## Crystals of space group C2/m that contain tungsten: mean nearest-neighbour distance and formation energy

The 11 crystals of space group C2/m that contain tungsten in the table below are compared by their mean nearest-neighbour distance and formation energy, which were computed with SIESTA at the LDA level.

```json
[
  {"crystal": "SrW2O6", "mean nearest-neighbour distance (Å)": 1.96, "formation energy (eV/atom)": -2.81},
  {"crystal": "Hf2VWC4", "mean nearest-neighbour distance (Å)": 2.16, "formation energy (eV/atom)": -0.68},
  {"crystal": "Ta6WB7", "mean nearest-neighbour distance (Å)": 2.24, "formation energy (eV/atom)": -0.68},
  {"crystal": "NiWSi4", "mean nearest-neighbour distance (Å)": 2.34, "formation energy (eV/atom)": -0.25},
  {"crystal": "Ta6WGe7", "mean nearest-neighbour distance (Å)": 2.60, "formation energy (eV/atom)": 0.04},
  {"crystal": "HfWSi4", "mean nearest-neighbour distance (Å)": 2.62, "formation energy (eV/atom)": -0.44},
  {"crystal": "ZrWSi4", "mean nearest-neighbour distance (Å)": 2.63, "formation energy (eV/atom)": -0.45},
  {"crystal": "W2Te3Se", "mean nearest-neighbour distance (Å)": 2.63, "formation energy (eV/atom)": -0.12},
  {"crystal": "TiW4", "mean nearest-neighbour distance (Å)": 2.69, "formation energy (eV/atom)": -0.09},
  {"crystal": "Nb2WMo2", "mean nearest-neighbour distance (Å)": 2.71, "formation energy (eV/atom)": -0.08},
  {"crystal": "NbW4", "mean nearest-neighbour distance (Å)": 2.71, "formation energy (eV/atom)": -0.06}
]
```

Crystals with a higher formation energy tend to have a larger mean nearest-neighbour distance as well, although this is a general tendency and not a strict rule. When Ta6WGe7 and TiW4 are compared, the tendency is reversed: Ta6WGe7 has the higher formation energy, 0.04 eV/atom against −0.09 eV/atom, yet its mean nearest-neighbour distance is smaller, 2.60 Å against 2.69 Å. The two ends of the range of formation energy are Ta6WGe7, with the highest formation energy of 0.04 eV/atom, and SrW2O6, with the lowest formation energy of −2.81 eV/atom.